Listed here are 9 crystals of space group Cmcm that contain nitrogen together with their effective electron mass, band gap and lattice parameter a, as calculated in VASP at the PBE level.

| crystal | electron mass (mₑ) | band gap (eV) | a (Å) |
|---|---|---|---|
| BaCaZnN2 | 0.38 | 0.732 | 5.6433 |
| YScInN3 | 0.38 | 0.972 | 4.7544 |
| YSc2In2N5 | 0.15 | 0.820 | 4.6886 |
| Sc3AlInN5 | 0.29 | 0.511 | 4.4933 |
| ScAlGaN3 | 0.46 | 1.683 | 4.3760 |
| Zr3N2O3 | 0.88 | 2.791 | 4.0627 |
| Hf3N2O3 | 0.93 | 3.293 | 4.0436 |
| Ta3N5 | 0.42 | 1.217 | 3.9062 |
| Nb3N5 | 0.39 | 0.787 | 3.8872 |

- On the whole, the effective electron mass tends to be larger where the band gap is larger.
- Compare YSc2In2N5 and BaCaZnN2: the band gap is larger for YSc2In2N5 (0.820 eV as opposed to 0.732 eV), yet the effective electron mass of YSc2In2N5 is smaller, at 0.15 mₑ against 0.38 mₑ.
- Crystals that contain indium, of which there are 3, have a mean effective electron mass of 0.27 mₑ. The rest average 0.58 mₑ.
- Hf3N2O3 has the largest effective electron mass in the table, at 0.93 mₑ, while YSc2In2N5 has the smallest, at 0.15 mₑ.